# Calculated maximum zone-centre phonon frequency without LO shift, longitudinal speed of sound and mean nearest-neighbour distance for crystals that contain nitrogen

The table covers 19 crystals that contain nitrogen. Its columns give the maximum zone-centre phonon frequency without LO shift, longitudinal speed of sound and mean nearest-neighbour distance, computed with PET-OMAD-S in UPET.

```
crystal            max. phonon at Γ, no LO shift (cm⁻¹)  longitudinal speed of sound (km/s)  mean nearest-neighbour distance (Å)
NaNO3 (R-3c)                                       1393                                4.64                                1.485
B2PN (Pmn2_1)                                       995                               11.96                                1.672
Ni2HN (P-4m2)                                      1440                                6.09                                1.729
Al6GaBN8 (P-42m)                                    869                               10.05                                1.810
Al2Ga4PN5 (P3m1)                                    763                                7.34                                1.956
Sc2ZnSnN4 (Pm)                                      657                                6.35                                2.049
Zr2AlWN4 (Cm)                                       664                                6.70                                2.071
Ti4CN3 (P4/mmm)                                     655                                9.65                                2.093
Sc2InN3 (P3m1)                                      632                                6.53                                2.098
HfMo3N4 (C2/m)                                      620                                7.28                                2.164
Nb8CN7 (C2/m)                                       727                                7.86                                2.187
Ga5InAs4N2 (Pm)                                     513                                4.96                                2.196
Sc3AlInN5 (R3m)                                     675                                8.26                                2.196
YSc6GaN8 (C2)                                       671                                8.68                                2.207
Hf8C3N3 (C2/m)                                      665                                5.26                                2.229
Y2Sc4InN7 (Cm)                                      616                                7.91                                2.248
Zr3HfN4 (Pm-3m)                                     514                                6.95                                2.268
In5As2PN2 (R3m)                                     512                                4.25                                2.355
GaSn2N (P6_3/mmc)                                   186                                3.51                                2.589
```

Of all the crystals here, GaSn2N has the largest mean nearest-neighbour distance: 2.589 Å. At the other end sits NaNO3, with 1.485 Å. Compare the maximum zone-centre phonon frequency without LO shift with the mean nearest-neighbour distance. In most cases the crystal whose maximum zone-centre phonon frequency without LO shift is higher has the smaller mean nearest-neighbour distance.

Compare Nb8CN7 and Sc2ZnSnN4. Nb8CN7 has the higher maximum zone-centre phonon frequency without LO shift, 727 cm⁻¹ against 657 cm⁻¹. But its mean nearest-neighbour distance, 2.187 Å, is larger than the 2.049 Å of Sc2ZnSnN4. The same happens with YSc6GaN8 and Sc2InN3. Of the two, YSc6GaN8 has the higher maximum zone-centre phonon frequency without LO shift: 671 cm⁻¹ as against 632 cm⁻¹. But the mean nearest-neighbour distance of YSc6GaN8 is larger than that of Sc2InN3, at 2.207 Å as against 2.098 Å.